The following 12 crystals that contain bromine are listed with their band gaps, as calculated with r2SCAN in the program GPAW 26.7.0. The crystal structures had been relaxed with PBEsol before these calculations. Unlike the other columns, the mean atomic mass is not calculated but taken from the formula of each crystal.

```
crystal   structure  band gap (eV)  mean atomic mass (u)
PbBr2        rutile           2.86                122.34
CsSnI2Br       Pmmm           1.67                117.06
Rb3I2Br      P4/mmm           4.20                 98.35
Ga2SbBr        R-3m           0.00                 85.28
Cu2IBr        P-4m2           1.26                 83.47
CsRbBrCl       P4mm           5.40                 83.43
RbBr      rock salt           4.98                 82.69
Zn2AsBr        P3m1           0.00                 71.40
Cu2AsBr        P3m1           0.00                 70.48
KInBrCl        P4mm           2.95                 67.32
MgAgHBr2       Pmmm           2.66                 58.60
Co2BrN         P3m1           0.00                 52.94
```

A mean band gap of 4.86 eV is found for the 3 crystals that contain rubidium, against 1.27 eV for all other entries. No consistent pattern links the band gap to the mean atomic mass in these data.